Density and volume per atom of crystals of four elements: calculated values

Listed below are 8 crystals of four elements with their density and volume per atom. These are calculated values, obtained with r2SCAN+D4+SOC in the unnamed code. The column for mean atomic mass requires no calculation, since it follows from the formula.

```
crystal             density (g/cm³)  volume per atom (Å³)  mean atomic mass (u)
Sr2MgTeO6 (Fm-3m)               5.7                  12.3                  42.3
Sr2MgTeO6 (P4/mmm)              5.6                  12.6                  42.3
Zn6P3BrCl2 (P31m)               3.9                  22.6                  53.0
Zn6P3Br2Cl (P31m)               4.1                  23.1                  56.7
Mg2AlCuSe4 (I-42m)              4.0                  23.6                  56.9
GaAgSeS (P-6m2)                 4.9                  24.4                  72.2
GaInSeS (P-6m2)                 4.8                  25.7                  73.9
BiSbTeSe2 (Cm)                  6.8                  30.1                 123.3
```

- There is a general tendency for the mean atomic mass to be higher where the volume per atom is larger.
- Of the crystals in the table, BiSbTeSe2 has the largest volume per atom, at 30.1 Å³, and Sr2MgTeO6 (Fm-3m) has the smallest volume per atom, at 12.3 Å³.
- Taking separately the 3 crystals that contain magnesium, I find a mean volume per atom of 16.2 Å³, compared with 25.2 Å³ for the other crystals.